### Calculated minimum direct gaps of crystals that contain silver

For this report, the minimum direct gaps of 8 crystals that contain silver were calculated with WC using FLEUR MaX-R8.1, and the results are collected in the following table. Before these calculations, the structures of the crystals had been relaxed with a different method, HSE06. It should be said that the mean atomic mass does not come from the calculations but simply from the formula of each crystal.

```
crystal,mean atomic mass (u),minimum direct gap (eV)
AlAgS2 (P3m1),49.7,1.760
Zn2GaAgSe4 (I-42m),78.0,0.573
LiAl2AgS4 (I-4),37.1,2.813
LiAl2AgTe4 (I-4),84.9,1.756
AlAg2BSe4 (I-4),71.2,1.230
LiAl2AgSe4 (I-4),60.6,1.988
ZnCuAgSiSe4 (I-4),72.6,0.234
AlAgS2 (I-42d),49.7,1.831
```

At 2.813 eV, the minimum direct gap of LiAl2AgS4 is the largest in the table, whereas ZnCuAgSiSe4 has the smallest minimum direct gap, with 0.234 eV. Crystals with a higher mean atomic mass tend to have a smaller minimum direct gap, although this is a general tendency and not a strict rule. An example that breaks the trend is LiAl2AgTe4, whose mean atomic mass of 84.9 u is higher than the 72.6 u of ZnCuAgSiSe4, but whose minimum direct gap of 1.756 eV is larger than the 0.234 eV of ZnCuAgSiSe4.